We calculated the volume per atom, basal-plane lattice thermal conductivity at 300 K, Young's modulus and density of 9 crystals of space group P6_3/mmc with PBEsol, running the calculations in VASP. The table gathers the results.

| crystal | volume per atom (Å³) | basal-plane lattice thermal conductivity at 300 K (W/(m K)) | Young's modulus (GPa) | density (g/cm³) |
|---|---|---|---|---|
| C | 5.64 | 1886 | 1146.9 | 3.537 |
| MoN2 | 9.31 | 118 | 545.8 | 7.369 |
| ScN | 13.20 | 51 | 186.3 | 3.709 |
| AlAgO2 | 10.95 | 46 | 171.2 | 6.324 |
| CoAgO2 | 10.69 | 78 | 156.8 | 7.717 |
| LiNbS2 | 15.35 | 21 | 152.6 | 4.434 |
| InCuO2 | 13.69 | 22 | 100.6 | 6.380 |
| InAgO2 | 14.66 | 15 | 87.7 | 7.214 |
| YAgO2 | 16.13 | 12 | 85.1 | 5.886 |

For basal-plane lattice thermal conductivity at 300 K, the table runs from 12 W/(m K) for YAgO2 up to 1886 W/(m K) for C. A crystal with a larger volume per atom will, more often than not, have a lower basal-plane lattice thermal conductivity at 300 K. Not every pair follows this rule. ScN has a larger volume per atom than AlAgO2 (13.20 Å³ against 10.95 Å³), yet its basal-plane lattice thermal conductivity at 300 K is higher: 51 W/(m K) against 46 W/(m K).